## Crystals that contain phosphorus and their calculated formation energy, volume per atom and density of states near the Fermi level

The table below lists the formation energy, volume per atom and density of states near the Fermi level of 18 crystals that contain phosphorus, calculated at the PBEsol level with VASP.

| crystal | structure | formation energy (eV/atom) | volume per atom (Å³) | DOS within 0.2 eV of the Fermi level (states/eV per atom) |
|---|---|---|---|---|
| In5Sb4P | R3m | -0.0669 | 32.71 | 0.05 |
| Al2In3Sb4P | R3m | -0.0702 | 30.50 | 0.04 |
| ZnPbSbP | Pmm2 | 0.1060 | 27.77 | 0.16 |
| BaMgPCl | P4/nmm | -1.2991 | 27.04 | 0.14 |
| La2PN | P4/nmm | -1.3542 | 23.28 | 0.16 |
| Hg2PF | R3m | -0.3652 | 23.16 | 0.21 |
| CdRuP2 | R3m | 0.0989 | 20.31 | 0.81 |
| YPt2PbP | P4/nmm | -0.6477 | 19.89 | 0.42 |
| In2B2SbP3 | Amm2 | 0.1610 | 19.07 | 0.32 |
| AlIn2P3 | P-3m1 | -0.1196 | 18.85 | 0.46 |
| LaPd2P2 | I4/mmm | -1.0794 | 17.08 | 0.30 |
| Au4PIO4 | C2/m | 0.1531 | 16.82 | 0.49 |
| Mg2MoP2F | P-6m2 | -1.0360 | 16.81 | 0.27 |
| BaEuNi4P4 | C2/m | -0.8622 | 16.48 | 0.88 |
| Y2Hf3PC4 | R3m | -0.8085 | 14.50 | 0.28 |
| Ti2P | P-62m | -1.1555 | 14.34 | 0.85 |
| CaMnCoP2 | I-4m2 | -0.9448 | 14.05 | 0.43 |
| Li2CuP | Heusler | -0.3001 | 11.94 | 0.29 |

Among the crystals in the table, BaEuNi4P4 has the highest density of states near the Fermi level (0.88 states/eV per atom), whereas Al2In3Sb4P has the lowest (0.04 states/eV per atom). The volume per atom tends to decrease as the density of states near the Fermi level increases, so that crystals whose density of states near the Fermi level is higher mostly show a smaller volume per atom.

For CdRuP2 and Y2Hf3PC4 the tendency does not hold. With 0.81 states/eV per atom, the density of states near the Fermi level of CdRuP2 is higher than the 0.28 states/eV per atom of Y2Hf3PC4, yet its volume per atom, 20.31 Å³, is larger than 14.50 Å³. A mean density of states near the Fermi level of 0.14 states/eV per atom is found for the 4 crystals that contain antimony, against 0.43 states/eV per atom for the remaining crystals.